Using GPAW at the r2SCAN level, we have calculated the formation energy, mean nearest-neighbour distance and density of 10 crystals that contain palladium, and the table below sets them side by side. The column for the mean atomic mass requires no calculation, as it is given by the formula of each crystal.

<table>
<tr><th>crystal</th><th>structure</th><th>mean atomic mass (u)</th><th>formation energy (eV/atom)</th><th>mean nearest-neighbour distance (Å)</th><th>density (g/cm³)</th></tr>
<tr><td>Cs2PdI6</td><td>I4/mmm</td><td>126.0</td><td>-1.09</td><td>3.0100</td><td>4.9</td></tr>
<tr><td>Ti2PdPtSi4</td><td>Pm</td><td>63.7</td><td>-0.49</td><td>2.4384</td><td>7.1</td></tr>
<tr><td>CoNi2PdSi2Ge2</td><td>Pmm2</td><td>60.5</td><td>-0.23</td><td>2.3580</td><td>7.9</td></tr>
<tr><td>AuPdSn8</td><td>C222</td><td>125.3</td><td>-0.06</td><td>2.8143</td><td>8.4</td></tr>
<tr><td>Ti2PdPtSi2</td><td>Pmn2_1</td><td>75.6</td><td>-0.96</td><td>2.4798</td><td>8.5</td></tr>
<tr><td>PdSb</td><td>NiAs type</td><td>114.1</td><td>-0.43</td><td>2.7618</td><td>9.2</td></tr>
<tr><td>PdPtSi2</td><td>P2_1/m</td><td>89.4</td><td>-0.60</td><td>2.4290</td><td>9.9</td></tr>
<tr><td>Pd4Pt2Si3</td><td>Amm2</td><td>100.0</td><td>-0.70</td><td>2.4494</td><td>11.5</td></tr>
<tr><td>Pd3Ru</td><td>Cu3Au type</td><td>105.1</td><td>0.22</td><td>2.7450</td><td>11.9</td></tr>
<tr><td>Pd3Pt</td><td>Cu3Au type</td><td>128.6</td><td>-0.01</td><td>2.7743</td><td>14.1</td></tr>
</table>

Of the crystals in the table, Cs2PdI6 has the largest mean nearest-neighbour distance, 3.0100 Å, and CoNi2PdSi2Ge2 the smallest, 2.3580 Å. We can see a general tendency here: where the mean atomic mass is higher, the mean nearest-neighbour distance is mostly larger as well. PdPtSi2 is one case that doesn't fit. Its mean atomic mass of 89.4 u is higher than the 63.7 u of Ti2PdPtSi4. Its mean nearest-neighbour distance of 2.4290 Å is smaller than the 2.4384 Å of Ti2PdPtSi4. Calculations of this kind do not tell us whether all of these crystals can actually be made, and some of them exist only on paper.